# Crystals of space group Pmm2 and their mean nearest-neighbour distance, Young's modulus and bulk modulus

Calculations with UPET at the PET-OMat-S level furnish the mean nearest-neighbour distance, Young's modulus and bulk modulus of the 11 crystals of space group Pmm2 collected in the following table.

| crystal | mean nearest-neighbour distance (Å) | Young's modulus (GPa) | bulk modulus (GPa) |
|---|---|---|---|
| Hf3Ta5N8 | 2.217 | 419 | 318.49 |
| MnCoB4 | 1.871 | 409 | 275.88 |
| Fe2CoNi3Pt2 | 2.518 | 226 | 130.19 |
| FeCo2Ni | 2.464 | 211 | 175.10 |
| Al8Co3Cu3Rh2 | 2.517 | 194 | 150.23 |
| ZrHfNb2O8 | 2.077 | 181 | 162.24 |
| Co2NiPtSi4 | 2.351 | 164 | 187.16 |
| Co5CuSn2 | 2.539 | 123 | 141.17 |
| Ge2SnAs | 2.805 | 70 | 61.85 |
| Cu3AsP | 2.326 | 52 | 85.62 |
| Mg2Cd2Te3Se | 2.734 | 36 | 36.88 |

- No crystal in the table exceeds Ge2SnAs in mean nearest-neighbour distance (2.805 Å), and none falls below MnCoB4 (1.871 Å).
- There is a general tendency for the mean nearest-neighbour distance to be smaller in those crystals whose bulk modulus is higher.
- Compare Al8Co3Cu3Rh2 with Cu3AsP: the bulk modulus is higher for Al8Co3Cu3Rh2 (150.23 GPa, against 85.62 GPa), whereas the mean nearest-neighbour distance is larger (2.517 Å, against 2.326 Å).
- Another case of this kind concerns Co2NiPtSi4 and ZrHfNb2O8. Although the bulk modulus of Co2NiPtSi4 is higher (187.16 GPa, as opposed to 162.24 GPa for ZrHfNb2O8), its mean nearest-neighbour distance is larger, namely 2.351 Å against 2.077 Å.